The calculated volume per atom, density and bulk modulus of a set of crystals of space group P4/mmm that contain tellurium

For each of 6 crystals of space group P4/mmm that contain tellurium, the table gives the volume per atom, density and bulk modulus, computed with PBE using the CP2K 2026.2 code.

| crystal | volume per atom (Å³) | density (g/cm³) | bulk modulus (GPa) |
|---|---|---|---|
| Sr2TeSe | 34.86 | 4.55 | 37.4 |
| SnPbTe2 | 34.43 | 7.01 | 39.6 |
| SnPb3Te4 | 35.09 | 7.40 | 40.4 |
| In2TeSe | 28.77 | 6.29 | 45.0 |
| Sn2TeSe | 30.82 | 5.98 | 44.3 |
| NbTeF2 | 23.14 | 4.64 | 81.8 |

The volume per atom and the bulk modulus pull in opposite directions for most of these crystals, a larger volume per atom generally coming with a lower bulk modulus. The comparison of SnPb3Te4 with Sr2TeSe goes against the trend. With 35.09 Å³ to 34.86 Å³, SnPb3Te4 has the larger volume per atom, but with 40.4 GPa to 37.4 GPa, its bulk modulus is the higher of the two. With PBE, crystals generally come out slightly too large, and their densities correspondingly slightly too low.